## The band gap and volume per atom of crystals of space group P31m

This table covers 14 crystals of space group P31m. For each, the band gap and volume per atom were computed with PBE+D3(BJ). GPAW 26.7.0 was used.

| crystal | band gap (eV) | volume per atom (Å³) |
|---|---|---|
| Hf3Te2SeS3 | 0.00 | 24.607 |
| ZrTiBr3Cl3 | 0.00 | 27.190 |
| PtPb2 | 0.00 | 24.922 |
| Ga12TeSe6S5 | 1.02 | 23.824 |
| Sb2I3Cl3 | 2.19 | 34.983 |
| Al2GaIn9Se12 | 0.59 | 27.969 |
| Hf3SeS5 | 0.72 | 22.056 |
| Si6GeC5 | 1.51 | 11.759 |
| AlGa2In9Se12 | 0.47 | 27.998 |
| In6SbAs2P3 | 0.00 | 27.816 |
| Al3Ga3Sb3As2P | 0.32 | 25.234 |
| Ga6In6TeSe9S2 | 0.57 | 27.046 |
| Al3Ga3Sb3AsP2 | 0.31 | 24.750 |
| AlGa2In9Te3Se9 | 0.16 | 29.134 |

Between volume per atom and band gap, no clear connection appears in this table. At the top of the range in volume per atom stands Sb2I3Cl3, with 34.983 Å³. At the bottom stands Si6GeC5, with 11.759 Å³. It is known that PBE+D3(BJ) usually gives band gaps smaller than those measured.